### Poisson's ratio, elastic constant C13 and elastic constant C33 computed for crystals of four elements

Table 1 gives calculated values of Poisson's ratio, elastic constant C13 and elastic constant C33 for 13 crystals of four elements. The calculations used PBE and were run in CP2K.

| crystal | Poisson's ratio | C13 (GPa) | C33 (GPa) |
|---|---|---|---|
| LiCSN (P6_3mc) | 0.338 | 8.72 | 60.81 |
| B3BiSbAs (P3m1) | 0.161 | 28.08 | 228.94 |
| ZrSnPb2O6 (P4/mmm) | 0.272 | 85.47 | 259.04 |
| AlB2SbP2 (P3m1) | 0.196 | 38.66 | 247.19 |
| In4Sb2AsP (P3m1) | 0.291 | 23.06 | 87.04 |
| B3SbAsP (P3m1) | 0.146 | 34.33 | 308.68 |
| KSn2AsBr2 (P-6m2) | 0.304 | 18.13 | 55.63 |
| RbScCdN2 (P-4m2) | 0.328 | 10.14 | 71.51 |
| SrZrSeO2 (P4/mmm) | 0.252 | 27.43 | 145.94 |
| ZnCdHgTe3 (P3m1) | 0.324 | 24.39 | 70.80 |
| CsRbICl (R3m) | 0.276 | 7.98 | 16.00 |
| Al2GaInN4 (P-4m2) | 0.267 | 128.77 | 234.94 |
| KNaTa2O6 (P4/mmm) | 0.243 | 73.82 | 428.00 |

Of the crystals listed, LiCSN has the highest Poisson's ratio, at 0.338. The lowest Poisson's ratio belongs to B3SbAsP, at 0.146. In most cases, a higher elastic constant C33 goes with a lower Poisson's ratio. The trend does not hold for RbScCdN2 relative to CsRbICl. The elastic constant C33 is higher for RbScCdN2 (71.51 GPa) than for CsRbICl (16.00 GPa). The Poisson's ratio of RbScCdN2 (0.328) is nonetheless higher than that of CsRbICl (0.276). The tendency also fails for ZrSnPb2O6 and B3BiSbAs. Of the two, ZrSnPb2O6 has the higher elastic constant C33, at 259.04 GPa, while B3BiSbAs has 228.94 GPa. The Poisson's ratio of ZrSnPb2O6, at 0.272, is higher than that of B3BiSbAs, at 0.161. A mean Poisson's ratio of 0.168 is found for the 3 crystals that contain boron. The other crystals give a mean of 0.289.